## A table of mean nearest-neighbour distance and formation energy for crystals of 5 elements

Here are 10 crystals of 5 elements, each with its mean nearest-neighbour distance and formation energy as calculated with SevenNet-0+D3(BJ) in SevenNet 0.13.0.

| crystal | structure | mean nearest-neighbour distance (Å) | formation energy (eV/atom) |
|---|---|---|---|
| SrMgHfTiO6 | Pmm2 | 2.01 | -3.124 |
| HfTiSiSnO8 | I-4m2 | 1.83 | -2.662 |
| MgZn2CdTe2Se2 | Cmm2 | 2.56 | -0.624 |
| BaSrZrHfO6 | P4/nmm | 2.24 | -3.418 |
| SrHfTiPbO6 | I-4 | 2.12 | -2.959 |
| Mg4SiGe2SnN8 | P1 | 1.89 | -0.813 |
| Rb2Ti2Cu2PN3 | Fmm2 | 2.15 | -0.493 |
| KLaHfTiO6 | Pm | 2.10 | -3.290 |
| SrZr2Nb2Pb2O12 | R-3m | 2.15 | -2.607 |
| Cd2H2BrClO2 | P3m1 | 1.75 | -1.177 |

Sorting by formation energy leaves the mean nearest-neighbour distance scattered without a visible pattern. By formation energy, Rb2Ti2Cu2PN3 comes out on top with -0.493 eV/atom and BaSrZrHfO6 at the bottom with -3.418 eV/atom.